Each row of the table is one of 15 point defects in crystals that contain aluminium. The columns give the change in volume per atom and distance to the site's neighbours. All entries were obtained with SevenNet-l3i5 in SevenNet.

```
crystal     crystal structure                                                               defect  change in volume (%)  mean distance to neighbours (Å)
Al5GaN6                  P3m1                                            O-doped, cell of 48 atoms                   0.3                            1.969
AlGa5P6                  P3m1                                                             6.67% Sn                   1.5                            2.535
Al3GaIn2N6               P31m                                           Ge-doped, cell of 36 atoms                   0.6                            1.967
Al3In                    R-3m  Sn-doped, −1.5% biaxial strain in the (111) plane, cell of 36 atoms                   0.1                            3.005
LaAlO3                   R-3c                                                               25% Pb                  15.2                            2.315
Al7As3P4                  R3m                                                             8.33% Sn                   2.1                            2.640
Nb3AlC2              P6_3/mmc                                                             16.7% Ga                  −0.1                            3.013
AlAgTe2                 I-42d                                            P-doped, cell of 32 atoms                  −2.3                            2.412
AlInSbAs                  R3m                                                             14.3% Si                  −0.2                            2.702
TaNb3Al12                Pmmm                                                             4.17% Ge                  −0.2                            2.840
Al2CuAg                  Pmm2                                                             12.5% In                   1.6                            2.868
AlFe                CsCl type                                           Cd-doped, cell of 32 atoms                   2.0                            2.571
Al2InN3                  P3m1                                            C-doped, cell of 36 atoms                   0.1                            2.050
ScAl3O6                    R3                                           Ge-doped, cell of 40 atoms                  −0.2                            2.107
TiAl                     C2/m                                            V-doped, cell of 36 atoms                  −0.7                            2.824
```

The change in volume per atom ranges from −2.3 % for P-doped AlAgTe2 to 15.2 % for LaAlO3 with 25% Pb. No clear tendency links the change in volume per atom to the distance to the site's neighbours here.